Computed formation energy, mean nearest-neighbour distance and density across crystals that contain gold

For this exercise we computed the formation energy, mean nearest-neighbour distance and density of 18 crystals that contain gold with rSCAN, using VASP 6.6.1, and collected the results in the following table. Unlike the other columns, the mean atomic mass was not calculated but simply follows from the formula of each crystal.

| crystal | structure | formation energy (eV/atom) | mean atomic mass (u) | mean nearest-neighbour distance (Å) | density (g/cm³) |
|---|---|---|---|---|---|
| NdAu2Sn2 | I4/mmm | -0.559 | 155.12 | 2.902 | 10.5 |
| In7Au4Pd | P-43m | -0.245 | 141.50 | 2.814 | 10.2 |
| AuSn3 | Cu3Au type | 0.190 | 138.28 | 3.258 | 9.4 |
| InAu4Pd7 | P-43m | 0.192 | 137.30 | 2.661 | 11.7 |
| NdAu2Ge2 | I4/mmm | -0.583 | 136.69 | 2.704 | 11.0 |
| AuSn4 | Ccce | 0.019 | 134.36 | 2.887 | 8.8 |
| Ag3Au | Cu3Au type | -0.058 | 130.15 | 2.901 | 12.5 |
| CrFeAuPt | Pmm2 | -0.169 | 124.97 | 2.669 | 13.9 |
| NdAu2Si2 | I4/mmm | -0.648 | 118.87 | 2.611 | 10.4 |
| MgScAu2 | Heusler | -0.788 | 115.80 | 2.880 | 10.5 |
| Ni2AuSn | Heusler | -0.088 | 108.27 | 2.655 | 12.5 |
| AlGaAu2Se4 | I-4 | -0.478 | 100.82 | 2.461 | 6.9 |
| Zn3Au | Cu3Au type | -0.121 | 98.28 | 2.759 | 11.0 |
| AuGe4 | Ccce | 0.277 | 97.50 | 2.626 | 8.5 |
| Cu3Au | Cu3Au type | -0.049 | 96.90 | 2.643 | 12.3 |
| Al2Au | antifluorite | -0.482 | 83.64 | 2.601 | 7.7 |
| Ti3AuC | Pm-3m | -0.738 | 70.52 | 2.253 | 8.1 |
| AuSi4 | Ccce | 0.407 | 61.86 | 2.447 | 6.3 |

On the whole, the mean nearest-neighbour distance rises along with the mean atomic mass: where the mean atomic mass is higher, the mean nearest-neighbour distance is usually larger too. You can see an exception in InAu4Pd7 and MgScAu2: InAu4Pd7 has the higher mean atomic mass of the two, 137.30 u compared with 115.80 u, and still its mean nearest-neighbour distance (2.661 Å) is smaller than that of MgScAu2 (2.880 Å). Likewise, the mean nearest-neighbour distance of NdAu2Si2, 2.611 Å, is smaller than that of Zn3Au, 2.759 Å, even though the mean atomic mass of NdAu2Si2 is higher (118.87 u versus 98.28 u).